## A table of density of states near the Fermi level, outward shift of the neighbours and maximum shift of a host atom for selenium vacancies in crystals that contain selenium

In this example, the unnamed code and r2SCAN+D3(BJ) were used to calculate the density of states near the Fermi level, outward shift of the neighbours and maximum shift of a host atom for 9 selenium vacancies in crystals that contain selenium, and the results are collected in the table below.

```
crystal,crystal structure,defect,DOS within 0.4 eV of the Fermi level (states/eV per atom),mean outward shift of neighbours (Å),max. shift of a host atom (Å)
AuSe,C2/m,"Se vacancy (site 1 of 2), cell of 23 atoms",0.162,-0.256,0.9
ZrTaSn2Se8,P2/m,"Se vacancy (next to 2 Sn and 1 Ta), cell of 35 atoms",0.168,0.082,0.5
TiPt2SnSe8,P3m1,"Se vacancy (site 1 of 8), cell of 35 atoms",0.280,0.384,0.4
Hf3SnSe8,P-3m1,"Se vacancy (next to 3 Hf), cell of 35 atoms",0.122,0.400,0.4
Hf2TeSe2S,Pm,"Se vacancy (site 1 of 2), cell of 23 atoms",0.321,0.360,0.4
Pt5Te2Se8,P3m1,"Se vacancy (site 8 of 8), cell of 44 atoms",0.283,0.035,0.2
W2Te3Se,Pm,"Se vacancy (site 1 of 2), cell of 23 atoms",0.300,-0.049,0.1
TaPt3Se4S4,P3m1,"Se vacancy (site 4 of 4), cell of 35 atoms",0.302,-0.020,0.1
Hf5Te3Se7,P3m1,"Se vacancy (site 7 of 7), cell of 59 atoms",0.217,0.003,0.0
```

In this set of crystals, the maximum shift of a host atom does not tell us much about the outward shift of the neighbours. The two show no clear connection. Here is another way to group the data. Taking only the 3 crystals that contain tin, the mean outward shift of the neighbours is 0.289 Å. All the others give 0.012 Å.